This entry records calculated band gap, ionisation energy and surface energy for 13 films that contain sulfur. All values were obtained with PBE as implemented in Quantum ESPRESSO.

| crystal | crystal structure | film | band gap (eV) | ionisation energy (eV) | surface energy (J/m²) |
|---|---|---|---|---|---|
| CdSnS3(11-20) | R-3 | 9.9 Å | 1.229 | 6.4 | 0.26 |
| Mg4CdS5(11-20) | R3m | 8.1 Å | 2.673 | 6.2 | 0.51 |
| ZnCdHgS3(11-20) | P3m1 | 6.1 Å | 1.547 | 5.9 | 0.29 |
| ZnS(10-10) | P6_3mc | 16.7 Å | 1.810 | 5.8 | 0.52 |
| CdZnS2(10-10) | P6_3mc | 6.9 Å | 1.476 | 5.8 | 0.37 |
| Hg2SeS(11-20) | P3m1 | 4.3 Å | 1.404 | 5.6 | 0.07 |
| Zn4CdTe4S(100) | Imm2 | 8.7 Å | 1.720 | 5.4 | 0.24 |
| Zn5TeS4(100) | I-4m2 | 6.0 Å | 1.341 | 5.1 | 0.37 |
| BiSbTe2S(010) | C2/m | 8.4 Å | 0.913 | 5.0 | 0.19 |
| CdPbSeS(11-20) | P3m1 | 6.1 Å | 1.179 | 4.9 | 0.28 |
| Sn5Se3S2(11-20) | R-3m | 4.2 Å | 1.317 | 4.9 | 0.11 |
| MgS(10-10) | P6_3mc | 3.5 Å | 1.151 | 4.7 | 0.72 |
| Pb3SeS2(100) | C2/m | 19.3 Å | 0.478 | 4.5 | 0.32 |

Crystals with a higher ionisation energy tend to have a larger band gap as well. The tendency does not hold for CdSnS3(11-20) and Zn4CdTe4S(100). Although the ionisation energy of CdSnS3(11-20) is higher (6.4 eV, compared with 5.4 eV), its band gap of 1.229 eV is smaller than the 1.720 eV of Zn4CdTe4S(100). The largest band gap in the table belongs to Mg4CdS5(11-20), at 2.673 eV. The smallest belongs to Pb3SeS2(100), at 0.478 eV.